Computed band gap, density and volume per atom of crystals that contain yttrium

15 crystals that contain yttrium, each with its band gap, density and volume per atom. The numbers come from my r2SCAN calculations in GPAW 26.7.0.

```
crystal      structure  band gap (eV)  density (g/cm³)  volume per atom (Å³)
Y2Re4SiGeC2       Amm2           0.00            11.06                  15.7
YRh3B            Pm-3m           0.00             9.25                  14.7
Lu2YCd3          P-3m1           0.00             8.69                  24.7
YNb5VSn6          Cmm2           0.00             8.05                  20.9
Y2Ga8Co         P4/mmm           0.00             6.78                  17.7
La2YTaO7          Cmmm           3.78             6.76                  14.7
YTlSe2          I4/mcm           1.61             6.26                  29.9
YNi               Pnma           0.00             6.11                  20.0
YSc2InN4          P2/m           1.22             5.81                  12.5
YGaN2             P3m1           1.25             5.21                  14.9
Y3AlO6              R3           5.28             5.13                  12.6
YP           CsCl type           0.00             4.75                  21.0
YMg          CsCl type           0.00             3.39                  27.7
K2NaYF6          Fm-3m           7.32             3.03                  16.7
YBiCl6          P4/mmm           2.86             2.80                  37.8
```

The volume per atom is largest for YBiCl6, with 37.8 Å³, and smallest for YSc2InN4, with 12.5 Å³. In this table the band gap does not follow the volume per atom in any clear way.